Point defects in crystals that contain boron: computed change in volume per atom and distance to the site's neighbours

For 8 point defects in crystals that contain boron, the change in volume per atom and distance to the site's neighbours given here come from SevenNet-0 calculations run in SevenNet.

| crystal | crystal structure | defect | change in volume (%) | mean distance to neighbours (Å) |
|---|---|---|---|---|
| Mn2AlB2 | Cmmm | 10% C | 0.042 | 1.686 |
| YB4 | P4/mbm | C-doped, cell of 40 atoms | −0.360 | 1.739 |
| Rh6Sn5B2 | P-62m | C-doped, cell of 26 atoms | 0.270 | 2.136 |
| YNi2B2C | I4/mmm | 10% Cu | 0.475 | 2.167 |
| VB2 | P6/mmm | Ti-doped, cell of 24 atoms | 0.718 | 2.335 |
| ThReB4 | Cmmm | Fe-doped, cell of 24 atoms | −1.424 | 2.405 |
| Al2B3As5 | C2 | 11.1% Ge | 3.700 | 2.471 |
| W2B | I4/mcm | 6.25% Mn | −1.388 | 2.726 |

Al2B3As5 with 11.1% Ge has the largest change in volume per atom in the table (3.700 %), and Fe-doped ThReB4 has the smallest change in volume per atom (−1.424 %). In this set, distances to the site's neighbours and changes in volume per atom vary without any clear connection.